**Table of formation energy, mean nearest-neighbour distance and density for crystals that contain palladium**

I used VASP 6.6.1 with PBE to calculate the formation energy, mean nearest-neighbour distance and density of 12 crystals that contain palladium, and the table lists the results.

| crystal | structure | formation energy (eV/atom) | mean nearest-neighbour distance (Å) | density (g/cm³) |
|---|---|---|---|---|
| V2FePd | P4/mmm | −0.1665 | 2.5293 | 8.44 |
| PdPt3Bi8 | R-3 | −0.2231 | 2.8161 | 12.30 |
| Pd2BC2 | I4/mmm | 0.7643 | 1.7412 | 7.09 |
| InPd3 | I4/mmm | −0.4406 | 2.8197 | 10.94 |
| CaPdF6 | R-3 | −2.3138 | 1.9798 | 3.50 |
| Fe2Pd | P-3m1 | 0.0813 | 2.6231 | 9.02 |
| Cu2PdSn | F-43m | −0.1686 | 2.7098 | 9.55 |
| Pd2SiGe | Pmm2 | −0.3217 | 2.5170 | 7.71 |
| Co2Pd | P-6m2 | 0.0792 | 2.5184 | 9.87 |
| CoPdSi2 | P4mm | −0.4222 | 2.3551 | 7.13 |
| LuPd2 | I4/mmm | −0.7801 | 2.9018 | 11.52 |
| Cu3Pd5 | I4/mmm | −0.0796 | 2.7061 | 10.58 |

PdPt3Bi8 has the highest density in the table, at 12.30 g/cm³, while CaPdF6 has the lowest, at 3.50 g/cm³. Crystals with a higher density mostly have a larger mean nearest-neighbour distance as well. Co2Pd does not fit this tendency: its density is higher than that of Fe2Pd (9.87 g/cm³ against 9.02 g/cm³), yet its mean nearest-neighbour distance is smaller (2.5184 Å against 2.6231 Å). The density does not separate Pd2BC2 and CoPdSi2 (7.09 g/cm³ against 7.13 g/cm³), but the mean nearest-neighbour distance does, at 1.7412 Å and 2.3551 Å.